The table below lists the ionisation energy and band gap of 10 films with (100) faces that contain sulfur, as calculated with HSE06@PBE in GPAW. Prior to these calculations, all structures were relaxed with r2SCAN.

```
crystal	crystal structure	film	ionisation energy (eV)	band gap (eV)
Li2GePbS4(100)	I-42m	13.0 Å	6.80	2.780
BaZrS3(100)	Pnma	7.1 Å	6.58	2.812
ZrHfS4(100)	I-4m2	7.6 Å	6.33	1.877
CsCSN(100)	Pnma	11.9 Å	6.26	5.144
Mg2SeS(100)	Pmmn	3.8 Å	6.05	2.897
BaTeS2(100)	P-42_1m	14.4 Å	5.78	2.039
Pb4TeSeS2(100)	C2/m	21.1 Å	5.36	1.043
Pb4Te3S(100)	C2/m	21.8 Å	5.32	1.158
CdPb2S3(100)	Immm	8.0 Å	5.10	2.023
KAuS(100)	Cmcm	15.7 Å	5.03	2.954
```

Li2GePbS4(100) stands at the upper end of the range, with an ionisation energy of 6.80 eV, and KAuS(100) at the lower end, with 5.03 eV. The ionisation energy and the band gap show no discernible correlation here. A similar ionisation energy does not guarantee a similar band gap: ZrHfS4(100) and CsCSN(100), at 6.33 eV and 6.26 eV, have a band gap of 1.877 eV and 5.144 eV respectively.